This table lists the band gap, electron affinity, surface energy and ionisation energy of 11 films with (100) faces, calculated with PBE in GPAW.

| crystal | crystal structure | film | band gap (eV) | electron affinity (eV) | surface energy (J/m²) | ionisation energy (eV) |
|---|---|---|---|---|---|---|
| In2SeS(100) | Pmn2_1 | 4.1 Å | 1.1 | 4.474 | 0.2 | 5.6 |
| Al4N3F3(100) | C2 | 4.1 Å | 0.4 | 4.007 | 1.8 | 4.4 |
| CsPbBr3(100) | I4/mcm | 4.2 Å | 1.9 | 3.979 | 0.2 | 5.9 |
| Si3GeO8(100) | Cmmm | 9.1 Å | 2.9 | 4.854 | 1.1 | 7.7 |
| MgSiO3(100) | C2/m | 18.9 Å | 4.4 | 3.253 | 0.1 | 7.7 |
| NbVO4(100) | Imm2 | 4.0 Å | 0.3 | 3.936 | 0.4 | 4.3 |
| CdSnO3(100) | C2/m | 5.8 Å | 1.0 | 5.964 | 0.7 | 7.0 |
| Cs2Se3(100) | Cmc2_1 | 8.1 Å | 1.1 | 3.256 | 0.1 | 4.4 |
| Si3GeC2(100) | Imm2 | 9.7 Å | 0.5 | 4.684 | 1.3 | 5.2 |
| Si2GeC(100) | Pmn2_1 | 6.7 Å | 0.6 | 4.398 | 0.6 | 5.0 |
| GaAlN2(100) | Pmn2_1 | 6.3 Å | 2.2 | 3.650 | 2.1 | 5.9 |

In most cases, the crystals with a higher ionisation energy also show a larger band gap. Compare Si3GeC2(100) with Cs2Se3(100). Although the ionisation energy of Si3GeC2(100) is higher (5.2 eV against 4.4 eV), its band gap is smaller, at 0.5 eV against 1.1 eV. MgSiO3(100) comes out on top for band gap with 4.4 eV, while NbVO4(100) sits at the bottom with 0.3 eV.